Computed Poisson's ratio and formation energy of crystals of three elements

The table below holds calculated values of Poisson's ratio and formation energy for 8 crystals of three elements. All of them come from PET-MAD-S 1.6 runs in UPET.

```
crystal,Poisson's ratio,formation energy (eV/atom)
GaAlAs2 (Pmn2_1),0.2521,-0.53
Na3YF6 (P2_1/c),0.2822,-3.55
PdPtSi2 (Pmn2_1),0.3036,-0.62
BaBeS4 (P2_1/c),0.3051,-0.93
HgPbTe2 (P4/mmm),0.3081,-0.25
Ta2GeC (R-3m),0.3244,-0.50
WSiC2 (P-4m2),0.3497,0.36
Cd4HgTe5 (R3m),0.3907,-0.51
```

In most pairs of crystals, the one with the higher Poisson's ratio also has the higher formation energy. BaBeS4 and GaAlAs2 go against this tendency: BaBeS4 has the higher Poisson's ratio (0.3051 against 0.2521), yet its formation energy is lower (-0.93 eV/atom against -0.53 eV/atom). Na3YF6 shows the lowest formation energy, -3.55 eV/atom, and WSiC2 the highest, 0.36 eV/atom.